For this exercise we calculated the mean nearest-neighbour distance and ionisation energy of 12 films with (100) faces with PBEsol, using Quantum ESPRESSO, and collected the results in the table.

```
crystal	crystal structure	film	mean nearest-neighbour distance (Å)	ionisation energy (eV)
Ga2InAs2P(100)	I-4m2	8.1 Å	2.43	4.90
Hg3SeS2(100)	I-4m2	4.2 Å	2.48	5.38
SiO2(100)	rutile	10.5 Å	1.74	8.59
ZrO2(100)	P4_2/nmc	5.4 Å	2.06	4.76
GaAlN2(100)	P-4m2	11.0 Å	1.88	5.69
Pb4TeSe3(100)	C2/m	7.1 Å	2.86	5.16
Mg3Br4F2(100)	I4/mmm	3.9 Å	2.24	6.77
Cd4HgTe5(100)	Imm2	6.9 Å	2.78	5.16
MgCd4Te3Se2(100)	I-4m2	6.7 Å	2.67	5.23
Pb2TeSe(100)	C2/m	14.5 Å	2.98	4.12
NbCoO4(100)	C2/m	11.5 Å	1.87	6.83
CO2(100)	P4_12_12	4.0 Å	1.24	8.09
```

Compare the mean nearest-neighbour distance with the ionisation energy: where the first is larger, the second is usually lower. A counterexample is found in MgCd4Te3Se2(100) and ZrO2(100): 2.67 Å against 2.06 Å in mean nearest-neighbour distance, so MgCd4Te3Se2(100) has the larger mean nearest-neighbour distance, but 5.23 eV against 4.76 eV in ionisation energy, so its ionisation energy is higher. No crystal in the table exceeds SiO2(100) in ionisation energy (8.59 eV), and none falls below Pb2TeSe(100) (4.12 eV). If we take only the 4 crystals that contain oxygen, we find a mean ionisation energy of 7.07 eV, compared with 5.30 eV for all others.